**Computed band gap, bulk modulus, density and Young's modulus across crystals that contain sulfur**

For this screening we calculated the band gap, bulk modulus, density and Young's modulus of 6 crystals that contain sulfur using LDA as implemented in SIESTA, and the results are collected in the table.

```
crystal,band gap (eV),bulk modulus (GPa),density (g/cm³),Young's modulus (GPa)
Ge2SeS (R-3m),0.000,73,5.21,127
LiAuS2 (Pnnm),0.678,53,6.18,40
PtSnS4 (C2/m),0.240,49,6.22,75
LiGaS2 (P3m1),0.645,48,3.05,51
In2SeS (C2/m),0.272,43,6.05,53
HfSnS4 (P-3m1),0.564,41,5.53,67
```

LiAuS2 stands out with the largest band gap in the table (0.678 eV), and Ge2SeS has the smallest band gap (0.000 eV). On the whole, the Young's modulus and the band gap run against each other: where the Young's modulus is higher, the band gap tends to be smaller. An exception to this trend shows up with HfSnS4 and In2SeS. Although HfSnS4 has the higher Young's modulus of the two (67 GPa against 53 GPa), its band gap is larger, at 0.564 eV against 0.272 eV.

LDA tends to underestimate band gaps compared with measurement.